## Lattice parameter c, shear modulus and transverse speed of sound in crystals of the CdI2 type

We use UPET to calculate, with PET-MAD-S 1.6, the lattice parameter c, shear modulus and transverse speed of sound of 6 crystals of the CdI2 type. The table collects the results.

```
crystal  c (Å)  shear modulus (GPa)  transverse speed of sound (km/s)
Al2Sn     7.14                 6.09                               1.1
Mg2Pb     7.51                15.42                               1.7
Nb2C      5.02                58.55                               2.8
Cu2Ir     6.30                86.29                               2.5
V2C       4.53               116.93                               4.5
Ta2C      4.93               124.18                               2.9
```

The transverse speed of sound and the shear modulus mostly go up together in this table. Nb2C and Cu2Ir break the tendency. The transverse speed of sound is higher for Nb2C (2.8 km/s, against 2.5 km/s), while the shear modulus is lower for Nb2C (58.55 GPa, against 86.29 GPa).